### Values of defect formation energy and density of states near the Fermi level for platinum vacancies

The table lists the defect formation energy and density of states near the Fermi level of 12 platinum vacancies, calculated with r2SCAN in VASP.

\begin{tabular}{lrrrr}
\hline
crystal & crystal structure & defect & defect formation energy (eV) & DOS within 0.4 eV of the Fermi level (states/eV per atom) \\
\hline
Ti2NiPtSi2 & Pmn2\_1 & Pt vacancy, cell of 23 atoms & 3.08 & 0.53 \\
Nb3Pt & Pm-3n & Pt vacancy, cell of 31 atoms & 3.06 & 1.02 \\
Al7AgPt5Ru2 & R3m & Pt vacancy (site 5 of 5), cell of 44 atoms & 2.95 & 0.45 \\
Pt2MoSi3 & Pmc2\_1 & Pt vacancy (5-fold site), cell of 23 atoms & 2.63 & 0.19 \\
NbPt2Si3 & Pmc2\_1 & Pt vacancy (10-fold site), cell of 23 atoms & 2.57 & 0.34 \\
PdPtSi2 & P2\_1/m & Pt vacancy, cell of 31 atoms & 2.39 & 0.25 \\
Zr2TiPtSi4 & Pm & Pt vacancy, cell of 31 atoms & 1.94 & 0.47 \\
CoNiPtSi3 & R3m & Pt vacancy, cell of 23 atoms & 1.90 & 0.48 \\
PtRu2 & R32 & Pt vacancy, cell of 23 atoms & 1.73 & 1.06 \\
CdPt3 & Cu3Au type & Pt vacancy, cell of 31 atoms & 1.11 & 0.78 \\
Pt4Os & R-3m & Pt vacancy (next to 12 Pt), cell of 34 atoms & 0.87 & 1.09 \\
PtSi & Pnma & Pt vacancy, cell of 31 atoms & 0.43 & 0.23 \\
\hline
\end{tabular}

The values of defect formation energy and density of states near the Fermi level in the table appear unrelated.

The defects carry no charge, and their energies assume exchange of atoms with the pure elements.